Here are the calculated bulk modulus, maximum zone-centre phonon frequency without LO shift, density of states near the Fermi level and minimum optical phonon frequency of 6 crystals of two elements. Method: HSE12s, run in the unnamed plane-wave code.

| crystal | bulk modulus (GPa) | max. phonon at Γ, no LO shift (cm⁻¹) | DOS within 0.2 eV of the Fermi level (states/eV per atom) | min. optical phonon at Γ (cm⁻¹) |
|---|---|---|---|---|
| Au7Sn (Fm-3m) | 127.9 | 137.3 | 0.26 | 35.96 |
| Pt7Sn (Fm-3m) | 249.4 | 190.6 | 0.89 | 67.33 |
| Ta3In (P4/mmm) | 173.0 | 188.5 | 0.43 | 114.18 |
| InMo3 (P4/mmm) | 176.3 | 295.0 | 0.45 | 124.90 |
| Zn2Si (antifluorite) | 74.8 | 230.2 | 0.17 | 138.34 |
| TiNi3 (Cu3Au type) | 214.5 | 276.6 | 0.31 | 182.24 |

Across the table, the bulk modulus ranges from 74.8 GPa for Zn2Si to 249.4 GPa for Pt7Sn. Crystals with a higher density of states near the Fermi level mostly have a higher bulk modulus as well. The trend fails for Ta3In and TiNi3. Ta3In has the higher density of states near the Fermi level of the two, 0.43 states/eV per atom against 0.31 states/eV per atom. Still, its bulk modulus is lower, at 173.0 GPa against 214.5 GPa.